The table collects PBE results from the unnamed code for the mean nearest-neighbour distance and ionisation energy of 11 films with (010) faces that contain oxygen.

| crystal | crystal structure | film | mean nearest-neighbour distance (Å) | ionisation energy (eV) |
|---|---|---|---|---|
| SiO2(010) | Pna2_1 | 14.2 Å | 1.6068 | 8.0 |
| TaAlN2O(010) | Cc | 6.1 Å | 1.7961 | 5.0 |
| TiZnO3(010) | Pna2_1 | 5.1 Å | 1.8601 | 6.5 |
| Li2TiCoO4(010) | C2/m | 5.9 Å | 1.9031 | 4.7 |
| Ta2O5(010) | Pmmn | 6.6 Å | 1.9265 | 5.6 |
| ZrGeO4(010) | Cmmm | 13.5 Å | 1.9467 | 7.3 |
| MgZn2O3(010) | Imm2 | 14.7 Å | 1.9591 | 6.1 |
| YTaO4(010) | P2/c | 16.6 Å | 1.9739 | 7.5 |
| Ag2O3(010) | Fdd2 | 9.7 Å | 1.9890 | 6.6 |
| HfNbO4(010) | Pmmn | 7.2 Å | 2.0101 | 3.3 |
| Mg3Zn2O5(010) | Immm | 6.4 Å | 2.1212 | 5.2 |

With 2.1212 Å, Mg3Zn2O5(010) tops the table in mean nearest-neighbour distance, and SiO2(010) comes last with 1.6068 Å. Knowing the mean nearest-neighbour distance of a crystal here says little about its ionisation energy.